# Results for point defects in crystals that contain gallium: distance to the site's neighbours, change in volume per atom and substitution energy

We calculated the distance to the site's neighbours, change in volume per atom and substitution energy of 16 point defects in crystals that contain gallium with PET-OMat-S, running UPET, and the values are set out in the table below.

| crystal | crystal structure | defect | mean distance to neighbours (Å) | change in volume (%) | substitution energy (eV) |
|---|---|---|---|---|---|
| GaN | wurtzite | Mg-doped, cell of 36 atoms | 2.056 | 0.73 | 0.3 |
| Al2Ga2PN3 | P3m1 | Si-doped, cell of 32 atoms | 2.363 | -0.15 | 1.4 |
| AlGaBAs3 | P3m1 | Si-doped, cell of 54 atoms | 2.381 | -0.23 | 0.6 |
| AlGa5As5P | Pm | Fe-doped, cell of 24 atoms | 2.396 | -0.86 | 1.7 |
| GaIn2As3 | P3m1 | Si-doped, cell of 24 atoms | 2.443 | -2.11 | 0.6 |
| AlGa2As2P | I-4m2 | Zn-doped, cell of 30 atoms | 2.458 | -0.07 | 0.8 |
| GaFe3 | Fm-3m | Zn-doped, cell of 32 atoms | 2.487 | 0.05 | 0.6 |
| GaInP2 | P3m1 | Pb-doped, cell of 36 atoms | 2.635 | 0.93 | 1.3 |
| AlGa2In2Sb5 | Imm2 | Si-doped, cell of 30 atoms | 2.659 | 0.04 | 1.0 |
| GaIn4Sb5 | R3m | Zn-doped, cell of 30 atoms | 2.683 | -1.81 | 0.3 |
| Al3GaSb4 | R3m | Hg-doped, cell of 32 atoms | 2.784 | 1.02 | 0.8 |
| GaInBAs3 | P3m1 | Se-doped, cell of 24 atoms | 2.814 | 5.82 | -0.5 |
| GaAs | wurtzite | Br-doped, cell of 48 atoms | 2.839 | 1.91 | 0.7 |
| ZnGaAu | P-62m | In-doped, cell of 27 atoms | 2.848 | 2.58 | 1.1 |
| Al3Ga2Sb5 | C2 | Sn-doped, cell of 30 atoms | 2.864 | 1.76 | 0.6 |
| Nb6AlGa | Pm-3 | Pb-doped, cell of 32 atoms | 3.016 | 1.46 | 1.1 |

Among the crystals of the table, Se-doped GaInBAs3 had the largest change in volume per atom, at 5.82 %, and Si-doped GaIn2As3 the smallest, at -2.11 %. As a tendency, the distance to the site's neighbours increased along with the change in volume per atom across the table. This did not hold for Mg-doped GaN and Zn-doped GaIn4Sb5. The change in volume per atom of Mg-doped GaN was larger (0.73 % against -1.81 %), while its distance to the site's neighbours was smaller (2.056 Å against 2.683 Å). Se-doped GaInBAs3 and Pb-doped Nb6AlGa also ran against the tendency. Se-doped GaInBAs3 had the larger change in volume per atom, 5.82 % against 1.46 %, but its distance to the site's neighbours was smaller, 2.814 Å compared with 3.016 Å.

All defects were treated as neutral. Their energies were given for atoms exchanged with the pure elements.